## Calculated lattice parameter a, density, density of states near the Fermi level and formation energy for crystals of space group P4/nmm that contain nitrogen

For 9 crystals of space group P4/nmm that contain nitrogen, the lattice parameter a, density, density of states near the Fermi level and formation energy given here were computed at the PBE level using VASP.

```
crystal  a (Å)  density (g/cm³)  DOS within 0.2 eV of the Fermi level (states/eV per atom)  formation energy (eV/atom)
ZrVN      3.24            6.710                                                      0.441                     -1.2217
HfNbN     3.29           11.095                                                      0.520                     -1.1192
NbCrN     3.02            7.843                                                      0.385                     -0.7877
LaMgBN    3.87            4.920                                                      0.342                     -0.6746
VWN       3.00           12.251                                                      0.433                     -0.3433
ZrWN      3.02           10.976                                                      0.916                     -0.1672
AlMoN     2.83            6.102                                                      0.437                     -0.1421
RuWN      2.82           14.219                                                      0.716                     -0.0273
AlRuN     2.71            5.822                                                      0.366                      0.2993
```

There is a general tendency for the lattice parameter a to decrease as the formation energy increases, with some departures from it. LaMgBN and ZrVN run counter to this tendency. LaMgBN has the higher formation energy of the two, -0.6746 eV/atom against -1.2217 eV/atom, but a larger lattice parameter a, 3.87 Å against 3.24 Å. Among the crystals listed, LaMgBN has the largest lattice parameter a, at 3.87 Å, while AlRuN has the smallest, at 2.71 Å.